For 8 crystals that contain aluminium, density and mean nearest-neighbour distance were calculated with PET-OMat-S+D3(BJ), using UPET. The results are tabulated below. Unlike the other columns, mean atomic mass is fixed by the formula.

| crystal | mean atomic mass (u) | density (g/cm³) | mean nearest-neighbour distance (Å) |
|---|---|---|---|
| Al3BN4 (Cm) | 18 | 3.336 | 1.7174 |
| Sc4Al2InN7 (R3m) | 32 | 5.010 | 2.1737 |
| ScAlCu2O4 (C2/m) | 33 | 4.814 | 1.8836 |
| AlGa3O6 (Cm) | 33 | 5.307 | 1.8677 |
| Al4AsP3 (P-43m) | 34 | 2.746 | 2.3765 |
| AlCuS2 (I-42d) | 39 | 3.559 | 2.2635 |
| Al3Ga2SbAs4 (R3m) | 64 | 4.429 | 2.4742 |
| Al2CdSe4 (I-4) | 69 | 4.520 | 2.4405 |

In most pairs of crystals, the one with the higher mean atomic mass also has the larger mean nearest-neighbour distance. An exception: AlGa3O6 has a higher mean atomic mass than Sc4Al2InN7 (33 u, 32 u), while its mean nearest-neighbour distance of 1.8677 Å is smaller than the 2.1737 Å of Sc4Al2InN7.